# Band gap, electron affinity and ionisation energy for a set of sheets that contain tellurium

For this report I calculated the band gap, electron affinity and ionisation energy of 8 sheets that contain tellurium, using PBE+D3(BJ) in GPAW 26.7.0 with local orbitals, and the results are gathered in the table below.

```
crystal                         form  band gap (eV)  electron affinity (eV)  ionisation energy (eV)
Sb2Te3                  single layer            0.8                    3.77                   4.595
Bi4TeSe5                single layer            1.0                    4.68                   5.679
BiSbTeSe2                   3 layers            0.5                    4.53                   4.992
As2Te3                  single layer            0.7                    3.81                   4.528
Bi2TeSe2     turned 180°, Se over Te            0.8                    4.46                   5.270
BiSb3Te2Se4             single layer            0.9                    4.42                   5.329
BiSbTe2Se               single layer            0.9                    4.07                   4.932
BiSbTe3                     2 layers            0.5                    4.07                   4.586
```

Broadly speaking, the ionisation energy and the electron affinity rise together, though there are some exceptions. BiSb3Te2Se4 and BiSbTeSe2 are a case where the tendency fails, since BiSb3Te2Se4 has the higher ionisation energy (5.329 eV compared with 4.992 eV) but an electron affinity that is smaller (4.42 eV compared with 4.53 eV). If the table is split into the 5 crystals that contain selenium and the remainder, the mean electron affinity is 4.43 eV for the first group and 3.88 eV for the second. The electron affinity ranges from 3.77 eV for Sb2Te3 up to 4.68 eV for Bi4TeSe5.